Table of substitution energy, maximum atomic spin moment, change in volume per atom and distance to the site's neighbours across tellurium-doped crystals

This memo covers 10 tellurium-doped crystals. Their substitution energy, maximum atomic spin moment, change in volume per atom and distance to the site's neighbours come from PBEsol calculations run in GPAW 26.7.0 and are given in the table that follows.

\begin{tabular}{lrrrrrr}
\hline
crystal & crystal structure & defect & substitution energy (eV) & max. spin moment of an atom (μB) & change in volume (\%) & mean distance to neighbours (Å) \\
\hline
KIF4 & I4/mcm & Te-doped, cell of 24 atoms & -1.17 & 0.38 & -0.712 & 2.051 \\
Cs2LiInCl4 & P4mm & Te-doped, cell of 32 atoms & 3.84 & 0.35 & 1.348 & 2.788 \\
CsBr & CsCl type & Te-doped, cell of 32 atoms & 3.36 & 0.33 & 1.444 & 3.774 \\
Cs2IBr & I4/mmm & Te-doped, −0.8\% biaxial strain in the (001) plane, cell of 32 atoms & 3.15 & 0.32 & 1.023 & 3.866 \\
Cs2BrCl & P4/mmm & Te-doped, +1.2\% biaxial strain in the (001) plane, cell of 32 atoms & 3.37 & 0.33 & 1.241 & 3.955 \\
CsICl2 & R-3m & Te-doped, cell of 32 atoms & 1.22 & 0.31 & -0.607 & 2.557 \\
KNaI2 & R-3m & Te-doped, cell of 28 atoms & 2.80 & 0.32 & 0.100 & 3.379 \\
MnSe & R-3m & Te-doped, cell of 28 atoms & 0.78 & 3.97 & 1.304 & 2.805 \\
CsCl & rock salt & Te-doped, cell of 32 atoms & 3.78 & 0.34 & 2.333 & 3.637 \\
LiCrPBr & P3m1 & Te-doped, cell of 36 atoms & 1.39 & 2.75 & 0.734 & 2.745 \\
\hline
\end{tabular}

The highest substitution energy in the table belongs to Te-doped Cs2LiInCl4, and the lowest substitution energy belongs to Te-doped KIF4. In most rows, a higher substitution energy is paired with a larger change in volume per atom. Treat this as a tendency, not a rule. A counterexample: Te-doped KNaI2 (substitution energy 2.80 eV, change in volume per atom 0.100 %) and Te-doped MnSe (substitution energy 0.78 eV, change in volume per atom 1.304 %). The substitution energy of Te-doped KNaI2 is higher, yet its change in volume per atom is smaller. The pure elements serve as the source and sink for exchanged atoms, and all defects are neutral.